Calculated values of distance to the site's neighbours, substitution energy and change in volume per atom are given below for 8 gallium-doped crystals. All calculations were performed with r2SCAN in the unnamed plane-wave code.

```json
[
  {"crystal": "CdO", "crystal structure": "rock salt", "defect": "Ga-doped, cell of 32 atoms", "mean distance to neighbours (Å)": 2.0732, "substitution energy (eV)": -1.0, "change in volume (%)": -1.01},
  {"crystal": "Cu2GeO4", "crystal structure": "I4_1/amd", "defect": "Ga-doped, cell of 28 atoms", "mean distance to neighbours (Å)": 1.8607, "substitution energy (eV)": 0.6, "change in volume (%)": -0.17},
  {"crystal": "TiAl3", "crystal structure": "Cu3Au type", "defect": "Ga-doped, cell of 64 atoms", "mean distance to neighbours (Å)": 2.7978, "substitution energy (eV)": 0.1, "change in volume (%)": -0.06},
  {"crystal": "NbN", "crystal structure": "NiAs type", "defect": "Ga-doped, cell of 48 atoms", "mean distance to neighbours (Å)": 2.2722, "substitution energy (eV)": 4.1, "change in volume (%)": 0.00},
  {"crystal": "ZrTi3Si8", "crystal structure": "Amm2", "defect": "Ga-doped, cell of 36 atoms", "mean distance to neighbours (Å)": 2.6404, "substitution energy (eV)": -0.1, "change in volume (%)": 0.36},
  {"crystal": "Hf3Si2", "crystal structure": "P4/mbm", "defect": "Ga-doped, cell of 30 atoms", "mean distance to neighbours (Å)": 2.7618, "substitution energy (eV)": 0.7, "change in volume (%)": 0.38},
  {"crystal": "LaRhSi3", "crystal structure": "I4mm", "defect": "Ga-doped, cell of 25 atoms", "mean distance to neighbours (Å)": 2.6603, "substitution energy (eV)": 0.0, "change in volume (%)": 0.68},
  {"crystal": "BaNiO2", "crystal structure": "Cmcm", "defect": "Ga-doped, cell of 32 atoms", "mean distance to neighbours (Å)": 1.9378, "substitution energy (eV)": 0.0, "change in volume (%)": 0.73}
]
```

The distance to the site's neighbours ranges from 1.8607 Å for Ga-doped Cu2GeO4 to 2.7978 Å for Ga-doped TiAl3. No consistent tendency links the distance to the site's neighbours to the change in volume per atom among the listed crystals. The 3 crystals that contain oxygen have a mean distance to the site's neighbours of 1.9572 Å, against 2.6265 Å for the remaining crystals. Defect energies are given for neutral defects, with atoms exchanged with the pure elements.